The mean nearest-neighbour distance and work function shown here for 7 films with (100) faces come from PBE calculations run in VASP 6.6.1.

```json
[
  {"crystal": "HfTiN(100)", "crystal structure": "Pmn2_1", "film": "4.7 Å", "mean nearest-neighbour distance (Å)": 2.03, "work function (eV)": 3.5},
  {"crystal": "ZrHf5N6(100)", "crystal structure": "C2/m", "film": "9.7 Å", "mean nearest-neighbour distance (Å)": 2.21, "work function (eV)": 3.5},
  {"crystal": "AlCoCu(100)", "crystal structure": "I4mm", "film": "5.7 Å", "mean nearest-neighbour distance (Å)": 2.44, "work function (eV)": 4.5},
  {"crystal": "WMoSi4(100)", "crystal structure": "Cmmm", "film": "9.1 Å", "mean nearest-neighbour distance (Å)": 2.54, "work function (eV)": 4.3},
  {"crystal": "PtMo(100)", "crystal structure": "Pmma", "film": "4.5 Å", "mean nearest-neighbour distance (Å)": 2.62, "work function (eV)": 5.0},
  {"crystal": "PdIr4(100)", "crystal structure": "C2/m", "film": "4.0 Å", "mean nearest-neighbour distance (Å)": 2.62, "work function (eV)": 5.2},
  {"crystal": "Au5Pt(100)", "crystal structure": "C2/m", "film": "21.2 Å", "mean nearest-neighbour distance (Å)": 2.88, "work function (eV)": 5.2}
]
```

Where the mean nearest-neighbour distance is larger, the work function tends to be larger too. WMoSi4(100) and AlCoCu(100) go against this tendency. The mean nearest-neighbour distance of WMoSi4(100) is larger (2.54 Å against 2.44 Å), but its work function is smaller (4.3 eV against 4.5 eV).